The table below lists the electron affinity and band gap of 17 films that contain selenium, all calculated with HSE06@PBE in GPAW. These calculations start from structures that had already been relaxed with PBEsol.

```
crystal,crystal structure,film,electron affinity (eV),band gap (eV)
YHSe(11-20),P-6m2,9.5 Å,2.7,2.52
Zn2SeS(11-20),P3m1,3.9 Å,2.9,4.02
MgZn3Se2S2(11-20),P3m1,3.9 Å,3.0,4.06
ZnSe(10-10),wurtzite,3.5 Å,3.1,3.30
Mg3Se2S(010),Cmc2_1,7.2 Å,3.1,3.84
Mg2Zn2Se3O(11-20),–,"8 Å, O at the surface",3.1,3.23
MgSe(110),zinc blende,10.5 Å,3.2,3.66
Zn3TeSe2(110),–,"12 Å, Te at the surface",3.3,2.27
MgZnSe2(11-20),–,"10 Å, Se at the surface",3.3,3.27
MgCd2HgSe4(010),Cm,4.3 Å,3.6,2.70
Cd2SeS(11-20),P3m1,6.3 Å,3.8,2.74
Ge4Te2SeS(010),Cm,8.0 Å,3.8,1.05
ZrHfSeO3(010),–,"10 Å, Se at the surface",3.9,3.09
Sn2PbTe2Se(11-20),P3m1,6.6 Å,3.9,0.65
Ag2Se(100),Cmcm,9.2 Å,4.0,2.12
In2CdSe4(101),I-42m,10.4 Å,4.5,1.80
Sn3Se3S2O(110),–,"8 Å, O at the surface",5.0,1.37
```

Next, compare electron affinity and band gap. In this table, a larger electron affinity usually goes along with a smaller band gap. Looking closely, MgSe(110) and YHSe(11-20) do not fit the pattern. The electron affinity is 3.2 eV for MgSe(110) and 2.7 eV for YHSe(11-20), while the band gap is 3.66 eV for MgSe(110) and 2.52 eV for YHSe(11-20), so the band gap of MgSe(110) is larger.